**Calculated maximum shift of a host atom, outward shift of the neighbours and defect formation energy of point defects in crystals that contain gallium**

The table lists maximum shift of a host atom, outward shift of the neighbours and defect formation energy for 7 point defects in crystals that contain gallium. All values were calculated with PET-OMat-S in UPET.

```
crystal     crystal structure                                                                                             defect  max. shift of a host atom (Å)  mean outward shift of neighbours (Å)  defect formation energy (eV)
Ga3As2P                  P3m1                                                         As vacancy (site 1 of 4), cell of 35 atoms                           0.36                                 -0.23                           2.8
Al2GaAs3                 P3m1                                                         Al vacancy (site 2 of 2), cell of 23 atoms                           0.28                                 -0.09                           3.7
AlGaInP3                 P3m1                                                                 P-on-Al antisite, cell of 24 atoms                           0.18                                 -0.01                           2.6
AlGaAg2Se4                I-4                                                         Ag vacancy (site 2 of 2), cell of 31 atoms                           0.18                                 -0.15                           0.4
GaIn2P3                 I-4m2  Ga-on-P antisite (next to 2 Ga and 2 In), −1% biaxial strain in the (001) plane, cell of 30 atoms                           0.17                                  0.05                           2.0
Ga4AsP3                 P-4m2                                                          P vacancy (site 2 of 2), cell of 31 atoms                           0.14                                 -0.13                           3.1
Ga2AsP                  P-4m2                                                                 Ga-on-P antisite, cell of 32 atoms                           0.08                                  0.07                           2.2
```

- The largest outward shift of the neighbours is found for the Ga-on-P antisite in Ga2AsP (0.07 Å), the smallest for the As vacancy in Ga3As2P (-0.23 Å).
- A tendency is seen: as the outward shift of the neighbours rises, the maximum shift of a host atom mostly falls.
- Against this trend, the maximum shift of a host atom of the P-on-Al antisite in AlGaInP3 (0.18 Å) is larger than that of the P vacancy in Ga4AsP3 (0.14 Å), even though the outward shift of the neighbours of the P-on-Al antisite in AlGaInP3 (-0.01 Å) is larger than that of the P vacancy in Ga4AsP3 (-0.13 Å).

The defects are neutral. Their energies are for atoms exchanged with the pure elements.